### Calculated densities of states near the Fermi level for crystals of space group I4/mmm

We have now calculated the densities of states near the Fermi level for 6 crystals of space group I4/mmm, using r2SCAN in VASP, and the results are collected in the table. Before these calculations, we relaxed all structures with PBEsol. The mean atomic mass needs no calculation, since the formula fixes it.

<table>
<tr><th>crystal</th><th>DOS within 0.2 eV of the Fermi level (states/eV per atom)</th><th>mean atomic mass (u)</th></tr>
<tr><td>InHg3</td><td>0.298</td><td>179</td></tr>
<tr><td>ZnHg2N2</td><td>0.229</td><td>99</td></tr>
<tr><td>GaHg3</td><td>0.296</td><td>168</td></tr>
<tr><td>Hf2Nb2CrN5</td><td>0.394</td><td>66</td></tr>
<tr><td>AlHg3</td><td>0.317</td><td>157</td></tr>
<tr><td>CaRh2Si2</td><td>0.288</td><td>60</td></tr>
</table>

Hf2Nb2CrN5 comes out on top for density of states near the Fermi level with 0.394 states/eV per atom, while ZnHg2N2 sits at the bottom with 0.229 states/eV per atom. As far as this table goes, the density of states near the Fermi level and the mean atomic mass look unrelated. Along AlHg3 0.317 states/eV per atom, GaHg3 0.296 states/eV per atom, InHg3 0.298 states/eV per atom, where only one element moves down its group, the density of states near the Fermi level shows no steady trend.